This table holds calculated values of the density and volume per atom for 9 crystals of space group P4_2/nmc, obtained with MACE-MPA-0 in MACE. Unlike the other values, the mean atomic mass follows from the formula and requires no calculation.

| crystal | density (g/cm³) | volume per atom (Å³) | mean atomic mass (u) |
|---|---|---|---|
| Li6CoO4 | 2.66 | 9.33 | 15.0 |
| GdCo4B4 | 8.25 | 9.76 | 48.5 |
| SnO2 | 7.09 | 11.77 | 50.2 |
| Hg3P2 | 8.62 | 25.58 | 132.7 |
| ZrO2 | 5.80 | 11.76 | 41.1 |
| HfO2 | 10.36 | 11.25 | 70.2 |
| Li6ZnO4 | 2.76 | 9.34 | 15.5 |
| Li6HgO4 | 4.42 | 10.46 | 27.8 |
| HfSe2 | 7.74 | 24.04 | 112.1 |

The density ranges from 2.66 g/cm³ for Li6CoO4 to 10.36 g/cm³ for HfO2. In most cases, a crystal with a higher mean atomic mass also has a higher density. The tendency does not hold for SnO2 and GdCo4B4. With 50.2 u against 48.5 u, SnO2 has the higher mean atomic mass, yet its density is lower: 7.09 g/cm³ against 8.25 g/cm³. The lower density of SnO2 compared with GdCo4B4 comes entirely from volume. Each atom of SnO2 occupies 11.77 Å³, each atom of GdCo4B4 only 9.76 Å³, and this outweighs the heavier atoms of SnO2. For the crystals that contain lithium, 3 in number, the mean density is 3.28 g/cm³, while the remaining crystals average 7.98 g/cm³.